For 13 crystals of two elements, cohesive energies were calculated with PBEsol using VASP. The results are listed below. Before the calculations, each structure was relaxed with r2SCAN+rVV10. Mean atomic mass is taken from the formula and is not an output of the calculations.

| crystal | structure | mean atomic mass (u) | cohesive energy (eV/atom) |
|---|---|---|---|
| CdS | Cmcm | 72 | 2.7 |
| PbS | P4/nmm | 120 | 3.8 |
| MgS | Cmcm | 28 | 3.9 |
| PbO | P4/nmm | 112 | 4.5 |
| CS2 | rutile | 25 | 4.6 |
| MoSe2 | R3m | 85 | 5.1 |
| SrO | P4/nmm | 52 | 5.1 |
| BP | P6_3/mmc | 21 | 5.2 |
| BeC2 | rutile | 11 | 6.0 |
| CO2 | Pbcn | 15 | 6.3 |
| CO2 | Cmce | 15 | 6.3 |
| CO2 | rutile | 15 | 6.3 |
| BN | zinc blende | 12 | 7.4 |

Cohesive energy is highest for BN (7.4 eV/atom) and lowest for CdS (2.7 eV/atom). The table shows a tendency for cohesive energy to be lower where mean atomic mass is higher.

The tendency does not hold for MoSe2 and MgS. With mean atomic mass values of 85 u and 28 u, the cohesive energy of MoSe2 is higher: 5.1 eV/atom against 3.9 eV/atom. The 4 crystals that contain sulfur have a mean cohesive energy of 3.8 eV/atom. The others average 5.8 eV/atom.